# Computed defect formation energy, maximum shift of a host atom and density of states near the Fermi level for point defects in crystals that contain gallium

This table lists the defect formation energy, maximum shift of a host atom and density of states near the Fermi level of 9 point defects in crystals that contain gallium, calculated with PBE in VASP.

| crystal | crystal structure | defect | defect formation energy (eV) | max. shift of a host atom (Å) | DOS within 0.4 eV of the Fermi level (states/eV per atom) |
|---|---|---|---|---|---|
| GaAl3As4 | P2/m | Al-on-Ga antisite, cell of 32 atoms | -0.58 | 0.045 | 0.31 |
| GaPb3 | P6_3/mmc | Ga vacancy, cell of 23 atoms | 0.11 | 0.066 | 0.55 |
| Ga2SbP | R3m | Sb-on-P antisite, cell of 28 atoms | 0.26 | 0.238 | 0.05 |
| Al5Ga2 | R-3m | Ga vacancy, cell of 27 atoms | 0.35 | 0.072 | 0.41 |
| GaInAsN | P3m1 | N vacancy, cell of 35 atoms | 0.92 | 0.553 | 0.16 |
| LiGa4Ru | P4/mmm | Li vacancy, cell of 23 atoms | 0.96 | 0.089 | 0.40 |
| GaIn2SbAs2 | P3m1 | Sb vacancy, cell of 23 atoms | 1.36 | 0.502 | 0.18 |
| CaGa2Sb2 | R-3m | Ga vacancy, cell of 34 atoms | 1.39 | 1.199 | 0.23 |
| AlGaAsN | P3m1 | N vacancy (1-fold site), cell of 31 atoms | 2.35 | 0.205 | 0.15 |

In most cases, the crystals with a larger maximum shift of a host atom also show a higher defect formation energy. The N vacancy in GaInAsN doesn't follow this tendency: its maximum shift of a host atom is larger than that of the N vacancy in AlGaAsN (0.553 Å against 0.205 Å), yet its defect formation energy is lower (0.92 eV against 2.35 eV). On average, the maximum shift of a host atom is 0.646 Å for the 3 crystals that contain antimony and 0.172 Å for the rest. The maximum shift of a host atom ranges from 0.045 Å for the Al-on-Ga antisite in GaAl3As4 up to 1.199 Å for the Ga vacancy in CaGa2Sb2.